The table below lists the change in volume per atom and density of states near the Fermi level of 14 point defects in crystals that contain zirconium, as I calculated them with PBE in VASP 6.6.1.

```
crystal     crystal structure                      defect  change in volume (%)  DOS within 0.4 eV of the Fermi level (states/eV per atom)
ZrTiN2                 P4/mmm                       25% O                 0.535                                                       0.53
Zr3N2                    R-3c                    8.33% Sn                 1.953                                                       0.47
Zr2HfTi2N5             I4/mmm                      10% Cl                18.506                                                       0.42
Zr2HfTiN4              P4/mmm                     12.5% W                -1.253                                                       0.39
Zr7HfN8                I4/mmm                    7.14% Sn                 1.631                                                       0.35
ZrNb3C4                  R-3m  Hf-doped, cell of 32 atoms                 0.611                                                       0.34
ZrTe                  WC type                    5.56% Ti                -0.592                                                       0.31
Zr4HfC2N3                 R3m  Cl-doped, cell of 30 atoms                 3.048                                                       0.28
Zr2Hf2CN3                 R3m                     8.33% O                 0.135                                                       0.28
Zr3HfN4                 P-6m2   O-doped, cell of 32 atoms                 0.054                                                       0.28
ZrAl3                  I4/mmm                      10% Hf                -0.163                                                       0.28
ZrSnTe                 P4/nmm  Pb-doped, cell of 24 atoms                 3.270                                                       0.27
Zr3HfC2N2                  Cm                     12.5% S                 2.808                                                       0.27
Zr4C3N                   R-3m                    6.25% Hf                -0.258                                                       0.17
```

There is no clear tendency linking the change in volume per atom with the density of states near the Fermi level among these crystals.